# Calculated electronic permittivity, Young's modulus, Debye temperature and longitudinal speed of sound of crystals of space group C2/c that contain oxygen

This table holds calculated electronic permittivity, Young's modulus, Debye temperature and longitudinal speed of sound for 6 crystals of space group C2/c that contain oxygen. The method is PBEsol, the program VASP.

<table>
<tr><th>crystal</th><th>electronic relative permittivity</th><th>Young's modulus (GPa)</th><th>elastic Debye temperature (K)</th><th>longitudinal speed of sound (km/s)</th></tr>
<tr><td>CsLuC2O6</td><td>2.9</td><td>58.5</td><td>298.4</td><td>3.845</td></tr>
<tr><td>BiO2</td><td>7.5</td><td>114.3</td><td>298.3</td><td>3.941</td></tr>
<tr><td>NaLiNb2O6</td><td>4.0</td><td>69.7</td><td>362.3</td><td>5.386</td></tr>
<tr><td>CaCdSi2O6</td><td>3.3</td><td>104.6</td><td>447.0</td><td>6.029</td></tr>
<tr><td>YNbO4</td><td>4.9</td><td>179.0</td><td>505.8</td><td>6.608</td></tr>
<tr><td>MgZnSi2O6</td><td>3.0</td><td>149.5</td><td>603.7</td><td>6.901</td></tr>
</table>

- The longitudinal speed of sound mostly rises with the Young's modulus: a higher Young's modulus tends to mean a higher longitudinal speed of sound.
- One exception is BiO2. Its Young's modulus is higher than that of NaLiNb2O6, 114.3 GPa against 69.7 GPa, but its longitudinal speed of sound is lower, 3.941 km/s against 5.386 km/s.
- YNbO4 has the highest Young's modulus, 179.0 GPa, and CsLuC2O6 the lowest, 58.5 GPa.